**Computed densities of states near the Fermi level for crystals of three elements**

For 6 crystals of three elements, the densities of states near the Fermi level were calculated with PBEsol, using FLEUR MaX-R8.1, and are collected in the table. The crystal structures had been relaxed beforehand with PBE. The mean atomic mass is derived from the chemical formula rather than from the calculations.

| crystal | DOS within 0.2 eV of the Fermi level (states/eV per atom) | mean atomic mass (u) |
|---|---|---|
| Pt6PbSb (P4/mmm) | 0.57 | 187.43 |
| SrInBi (P6_3/mmc) | 0.38 | 137.14 |
| TaNb4P5 (R-3m) | 0.70 | 70.74 |
| Mn6GeSn (P4/mmm) | 1.12 | 65.12 |
| NbWSi4 (C2/m) | 0.26 | 64.85 |
| TaAl4Co (R-3m) | 0.65 | 57.97 |

Within this set, the mean atomic mass and the density of states near the Fermi level vary without a clear connection. Of the listed crystals, Mn6GeSn has the highest density of states near the Fermi level, at 1.12 states/eV per atom, and NbWSi4 the lowest, at 0.26 states/eV per atom.